A table of crystals that contain antimony: density of states near the Fermi level, Debye temperature and shear modulus

The table brings together 7 crystals that contain antimony and their density of states near the Fermi level, Debye temperature and shear modulus, every figure the result of a calculation with PBEsol, run in the unnamed plane-wave code.

| crystal | structure | DOS within 0.2 eV of the Fermi level (states/eV per atom) | elastic Debye temperature (K) | shear modulus (GPa) |
|---|---|---|---|---|
| In2SbAs | P-4m2 | 0.410 | 209.85 | 22.35 |
| Mo2SbP | P-6m2 | 0.607 | 451.36 | 104.37 |
| Zr6ZnSb2 | P-62m | 0.641 | 353.53 | 64.92 |
| Ga3In2Sb5 | R3m | 0.040 | 221.62 | 24.75 |
| AlInBSb3 | Cm | 0.045 | 272.86 | 32.65 |
| PdSb | NiAs type | 0.454 | 237.53 | 34.86 |
| TaSiSb | P4/nmm | 0.223 | 400.94 | 103.73 |

On the whole, crystals with a higher Debye temperature also have a higher shear modulus, though the rule is not strict. The trend is not without exceptions. The Debye temperature of AlInBSb3 is higher than that of PdSb, 272.86 K compared with 237.53 K, but the shear modulus of AlInBSb3 is lower: 32.65 GPa against 34.86 GPa. Among the 3 crystals that contain indium, the mean shear modulus comes to 26.58 GPa, whereas the other crystals average 76.97 GPa. For shear modulus, Mo2SbP sits at the upper end of the table with 104.37 GPa and In2SbAs at the lower end with 22.35 GPa.